The following table gives the calculated shear modulus and elastic constant C44 of 9 crystals of space group Fd-3m. The calculations were carried out with PBEsol in the unnamed code.

```
crystal,shear modulus (GPa),C44 (GPa)
Y2Mn2O7,115,118.2
Lu2Sn2O7,99,89.1
Lu2Hf2O7,98,89.2
Ti2Sb2O7,78,69.5
Ni3N4,76,93.9
Ni3S4,48,45.2
Sr2NF,38,40.5
LiZn,30,52.1
Ga3Te4,11,22.3
```

The highest elastic constant C44 in the table is found for Y2Mn2O7 (118.2 GPa), and the lowest elastic constant C44 for Ga3Te4 (22.3 GPa). A tendency is seen for the elastic constant C44 to increase with the shear modulus: crystals with a higher shear modulus mostly show a higher elastic constant C44.

Comparison of Lu2Sn2O7 with Ni3N4 shows a departure from this pattern. The shear modulus of Lu2Sn2O7 is higher (99 GPa compared with 76 GPa), whereas its elastic constant C44 is lower (89.1 GPa compared with 93.9 GPa). The mean elastic constant C44 is 91.5 GPa among the 4 crystals that contain oxygen and 50.8 GPa among the remaining ones.